The following table gives Fermi velocity and density of states near the Fermi level for 18 crystals of three elements. The values were obtained with SCAN, as implemented in VASP 6.6.1. The geometries were taken from an earlier relaxation with PBEsol. The mean atomic mass is not a calculated result but follows directly from the formula.

\begin{tabular}{lrrrr}
\hline
crystal & structure & mean Fermi velocity (×10⁵ m/s) & DOS within 0.2 eV of the Fermi level (states/eV per atom) & mean atomic mass (u) \\
\hline
HgPbTe2 & R-3m & 7.599 & 0.351 & 165.75 \\
SiPbBi2 & R3m & 6.291 & 0.405 & 163.31 \\
CdAu2Sn & F-43m & 12.149 & 0.346 & 156.26 \\
Ni2AuBi & Heusler & 5.794 & 0.503 & 130.83 \\
Fe2PdPt & Pmmm & 4.964 & 0.598 & 103.30 \\
HfSiGe2 & P-4m2 & 3.528 & 0.328 & 87.96 \\
MgIn2As & Cm & 7.940 & 0.199 & 82.22 \\
NiCuRu2 & R3m & 3.433 & 1.071 & 81.09 \\
TaMoC2 & R-3m & 6.180 & 0.418 & 75.23 \\
TaNbC2 & Pmm2 & 3.729 & 0.764 & 74.47 \\
MgSiSb2 & R-3m & 7.828 & 0.478 & 73.98 \\
LaCu2Si & R-3m & 4.994 & 0.547 & 73.52 \\
TiTaSi2 & Pmm2 & 5.368 & 0.496 & 71.25 \\
CrWN2 & P3m1 & 3.284 & 0.313 & 65.96 \\
Al2NiRh & P4/mmm & 4.973 & 0.398 & 53.89 \\
BeCo2Ge & Heusler & 2.925 & 0.423 & 49.88 \\
V2ZnAl & P4/mmm & 3.020 & 0.690 & 48.56 \\
V2GeO & Cmmm & 3.377 & 0.586 & 47.63 \\
\hline
\end{tabular}

In this set, BeCo2Ge has the lowest Fermi velocity, 2.925 ×10⁵ m/s, and CdAu2Sn the highest, 12.149 ×10⁵ m/s. The mean atomic mass and the Fermi velocity tend to rise together: a higher mean atomic mass usually comes with a higher Fermi velocity. Fe2PdPt does not follow this tendency: its mean atomic mass is higher than that of MgSiSb2 (103.30 u compared with 73.98 u), yet its Fermi velocity is lower (4.964 ×10⁵ m/s compared with 7.828 ×10⁵ m/s). TaNbC2 and MgSiSb2 have almost the same mean atomic mass (74.47 u and 73.98 u) but clearly different Fermi velocity (3.729 ×10⁵ m/s and 7.828 ×10⁵ m/s). Crystals that contain germanium, 3 in this table, reach a mean Fermi velocity of 3.277 ×10⁵ m/s. The remaining crystals have a mean of 5.836 ×10⁵ m/s.